This table holds calculated density and density of states near the Fermi level for 13 crystals of space group P3m1. The method is PBE, and the program is VASP.

```
crystal      density (g/cm³)  DOS within 0.2 eV of the Fermi level (states/eV per atom)
Ni2Pt2IrSi4             9.89                                                      0.431
CuAu2Sn                12.59                                                      0.388
Ta2Ru2CN3              11.02                                                      0.620
In2CuSn                 7.18                                                      0.464
HfTiMoN3                9.60                                                      0.530
AlGa3SbN3               5.36                                                      0.153
ZnGeAsN                 5.44                                                      0.537
AlGaIn2Sb4              5.08                                                      0.026
Li3Au5                 12.21                                                      0.329
TaWSi2C4                8.07                                                      0.407
HfTa3C2O2              13.77                                                      0.389
Pd2RuMo3Si3             7.55                                                      0.527
HfNbN2                  8.84                                                      0.676
```

Sorting by density of states near the Fermi level does not bring the density into any clear order. HfTiMoN3 (density of states near the Fermi level 0.530 states/eV per atom) and ZnGeAsN (density of states near the Fermi level 0.537 states/eV per atom) are nearly level in density of states near the Fermi level. In density they differ clearly, 9.60 g/cm³ against 5.44 g/cm³.